Formation energy, shear modulus, linear thermal expansion coefficient at 300 K and volume per atom of crystals of space group Pm-3m

This data set lists the formation energy, shear modulus, linear thermal expansion coefficient at 300 K and volume per atom of 14 crystals of space group Pm-3m, all calculated with PBEsol in VASP 6.6.1.

| crystal | formation energy (eV/atom) | shear modulus (GPa) | linear thermal expansion at 300 K (×10⁻⁶/K) | volume per atom (Å³) |
|---|---|---|---|---|
| La3PbTe4 | -1.2601 | 22 | 12.9 | 33.147 |
| LaSc3P4 | -1.3951 | 56 | 10.9 | 20.488 |
| La4PTe3 | -1.5503 | 32 | 12.1 | 31.190 |
| CaCd3O4 | -1.5915 | 58 | 12.8 | 13.148 |
| La4Te3S | -1.6715 | 28 | 13.9 | 30.802 |
| CsK3Br4 | -1.8347 | 7 | 42.0 | 38.943 |
| CsRb3Br4 | -1.8612 | 7 | 39.6 | 42.030 |
| CsK3Cl4 | -1.9565 | 9 | 40.9 | 33.947 |
| Ca4TeS3 | -1.9722 | 36 | 16.3 | 24.833 |
| ScZr3N4 | -2.0305 | 167 | 6.2 | 11.643 |
| Sc3TiN4 | -2.0450 | 181 | 8.1 | 10.630 |
| Sc3ZrN4 | -2.1131 | 177 | 6.7 | 11.310 |
| CaCd3F8 | -2.6204 | 34 | 17.7 | 13.163 |
| CsK3F4 | -2.6669 | 15 | 38.9 | 21.217 |

Crystals with a higher shear modulus mostly have a smaller linear thermal expansion coefficient at 300 K, though not in every case. Compare CaCd3F8 with La3PbTe4. Although CaCd3F8 has the higher shear modulus (34 GPa, against 22 GPa for La3PbTe4), its linear thermal expansion coefficient at 300 K of 17.7 ×10⁻⁶/K is larger than the 12.9 ×10⁻⁶/K of La3PbTe4. Among the crystals, 4 contain caesium. Their mean linear thermal expansion coefficient at 300 K is 40.4 ×10⁻⁶/K, compared with 11.8 ×10⁻⁶/K for the others.